Crystals that contain vanadium compared by Debye temperature and density

Values for Debye temperature and density of 13 crystals that contain vanadium come from HSE06 calculations run in the unnamed code.

| crystal | elastic Debye temperature (K) | density (g/cm³) |
|---|---|---|
| VPdPt (Pmmm) | 368.1 | 13.855 |
| V2FeMo (Heusler) | 556.5 | 8.286 |
| VNi2 (Immm) | 490.2 | 8.467 |
| HfV3C4 (Pm-3m) | 802.9 | 8.143 |
| VMo3N4 (P-3m1) | 850.5 | 8.671 |
| VW2N3 (R32) | 653.5 | 13.443 |
| VMoSi2Ge2 (Aem2) | 626.6 | 7.036 |
| Ta2VN3 (R32) | 704.1 | 12.630 |
| TaV2N3 (R32) | 827.7 | 9.804 |
| V6CoRh (Pm-3) | 576.2 | 7.683 |
| V2Al (I4/mmm) | 623.8 | 5.136 |
| VNi4Mo (Pmmm) | 478.4 | 9.213 |
| VMo7 (P4/mmm) | 489.6 | 9.934 |

The Debye temperature ranges from 368.1 K for VPdPt to 850.5 K for VMo3N4. Sorting by the density does not sort the Debye temperature in any clear way.